For this screening we calculated the densities of states near the Fermi level of 8 crystals of space group C2/m using LDA as implemented in SIESTA 5.4.2, and the results are collected in the table. We took structures that had already been relaxed with rev-vdW-DF2. Unlike the other columns, the mean atomic mass is taken straight from the formula.

```
crystal   DOS within 0.2 eV of the Fermi level (states/eV per atom)  mean atomic mass (u)
AlBP2                                                          0.06                  24.9
CuCl2                                                          0.97                  44.8
NiAsS3                                                         0.57                  46.0
AlBAs2                                                         0.11                  46.9
NiSbS3                                                         0.49                  55.3
NiAsSe3                                                        0.61                  74.1
Ta2PdSe6                                                       0.15                 104.7
Pt3Se4S2                                                       0.17                 107.2
```

In this table, the density of states near the Fermi level and the mean atomic mass show no clear relation to each other. The density of states near the Fermi level spans from 0.06 states/eV per atom for AlBP2 up to 0.97 states/eV per atom for CuCl2.